Calculated transverse speed of sound, basal-plane Drude plasma energy, elastic constant C13 and c-axis product of resistivity and mean free path of crystals that contain iridium

This table collects the transverse speed of sound, basal-plane Drude plasma energy, elastic constant C13 and c-axis product of resistivity and mean free path of 8 crystals that contain iridium. Each value was calculated in the unnamed code with PBEsol.

| crystal | structure | transverse speed of sound (km/s) | basal-plane Drude plasma energy (eV) | C13 (GPa) | c-axis product of resistivity and mean free path (×10⁻¹⁶ Ω m²) |
|---|---|---|---|---|---|
| PtRhIr2 | I4/mmm | 3.00 | 8.7 | 249 | 4.16 |
| IrRu | P4/mmm | 3.72 | 10.1 | 242 | 4.05 |
| TaCuIr2 | P4/mmm | 2.66 | 3.7 | 241 | 28.83 |
| TiAlNiIr | P4mm | 2.76 | 4.5 | 181 | 8.39 |
| TaAlNiIr | P4mm | 2.85 | 5.6 | 175 | 14.49 |
| AgIrRuMo | P3m1 | 2.60 | 6.8 | 135 | 14.68 |
| AlCuIr | P3m1 | 2.67 | 5.9 | 119 | 12.01 |
| Cu2AgIr | P3m1 | 2.26 | 7.3 | 115 | 12.00 |

Of all entries, IrRu shows the highest transverse speed of sound and Cu2AgIr the lowest, with values of 3.72 km/s and 2.26 km/s. Crystals with a higher elastic constant C13 tend to have a higher transverse speed of sound as well. The trend does not hold for TaCuIr2 and TaAlNiIr. Although the elastic constant C13 of TaCuIr2 is higher, at 241 GPa compared with 175 GPa, its transverse speed of sound is lower: 2.66 km/s against 2.85 km/s. IrRu and TaCuIr2 have nearly the same elastic constant C13, 242 GPa and 241 GPa, but clearly different values of transverse speed of sound, 3.72 km/s and 2.66 km/s.